**Calculated density and volume per atom for crystals of space group P4/mmm that contain lead**

This table holds density and volume per atom for 6 crystals of space group P4/mmm that contain lead. The values come from optB86b-vdW calculations run in VASP. The mean atomic mass is fixed by the chemical formula rather than computed.

| crystal | mean atomic mass (u) | density (g/cm³) | volume per atom (Å³) |
|---|---|---|---|
| HfPbSO2 | 90 | 8.6 | 17.3 |
| Ba2GePbO6 | 65 | 7.5 | 14.4 |
| SrNb2PbO6 | 58 | 7.2 | 13.3 |
| CdSn3Pb2Te6 | 137 | 7.1 | 32.2 |
| VGe2Pb | 101 | 7.0 | 23.9 |
| Al7Pb | 50 | 4.3 | 18.9 |

The volume per atom ranges from 13.3 Å³ for SrNb2PbO6 up to 32.2 Å³ for CdSn3Pb2Te6. Crystals with a higher mean atomic mass mostly have a larger volume per atom as well.

Ba2GePbO6 and Al7Pb go against this. The mean atomic mass is 65 u for Ba2GePbO6 and 50 u for Al7Pb, while the volume per atom is 14.4 Å³ for Ba2GePbO6 and 18.9 Å³ for Al7Pb, so Ba2GePbO6 has the smaller volume per atom despite its higher mean atomic mass. Averaged over the 3 crystals that contain oxygen, the volume per atom is 15.0 Å³, against 25.0 Å³ for the rest.